# Table of minimum optical phonon frequency, density and maximum zone-centre phonon frequency without LO shift for crystals of two elements

This table holds calculated minimum optical phonon frequency, density and maximum zone-centre phonon frequency without LO shift for 9 crystals of two elements. I ran the calculations in Quantum ESPRESSO at the LDA level.

| crystal | min. optical phonon at Γ (cm⁻¹) | density (g/cm³) | max. phonon at Γ, no LO shift (cm⁻¹) |
|---|---|---|---|
| SnO2 (Fd-3m) | -126.01 | 2.96 | 976.8 |
| AlAs (wurtzite) | 67.84 | 3.78 | 363.7 |
| TiH2 (I4/mmm) | 1175.20 | 4.05 | 1394.3 |
| ZrO2 (I4_1/amd) | 120.99 | 4.90 | 633.9 |
| NiSi2 (fluorite) | 313.56 | 4.99 | 334.8 |
| RuSi2 (fluorite) | 269.07 | 5.96 | 269.7 |
| Hf2Ni (antifluorite) | 154.03 | 12.40 | 192.0 |
| AuRu (WC type) | 105.79 | 16.68 | 217.5 |
| NiPt2 (fluorite) | 130.58 | 16.76 | 289.7 |

No crystal here has a density above that of NiPt2 (16.76 g/cm³) or below that of SnO2 (2.96 g/cm³). In most pairs of crystals, the one with the higher density has the lower maximum zone-centre phonon frequency without LO shift. I note NiPt2 and Hf2Ni as one departure from the rule. The density of NiPt2 (16.76 g/cm³) is higher than that of Hf2Ni (12.40 g/cm³), and still its maximum zone-centre phonon frequency without LO shift, 289.7 cm⁻¹, is higher than 192.0 cm⁻¹.

Volumes from LDA are usually slightly smaller than measured ones, which makes the densities slightly too high. Where the table gives a phonon frequency below zero, the frequency is in fact imaginary. I take this to mean that the structure is not stable in this form.